Table of elastic constant C11 and volume per atom for crystals of two elements

6 crystals of two elements with their elastic constant C11 and volume per atom, calculated with WC in GPAW.

<table>
<tr><th>crystal</th><th>C11 (GPa)</th><th>volume per atom (Å³)</th></tr>
<tr><td>ZnAu (CsCl type)</td><td>151</td><td>15.5</td></tr>
<tr><td>ZnCu (CsCl type)</td><td>143</td><td>12.4</td></tr>
<tr><td>FePt (CsCl type)</td><td>123</td><td>13.8</td></tr>
<tr><td>ZnAg (CsCl type)</td><td>121</td><td>15.2</td></tr>
<tr><td>BeTe (wurtzite)</td><td>119</td><td>22.1</td></tr>
<tr><td>InP (zinc blende)</td><td>96</td><td>25.3</td></tr>
</table>

Crystals with a higher elastic constant C11 mostly have a smaller volume per atom. Against the trend, ZnAu has a higher elastic constant C11 than FePt, 151 GPa against 123 GPa, while its volume per atom of 15.5 Å³ is larger than the 13.8 Å³ of FePt.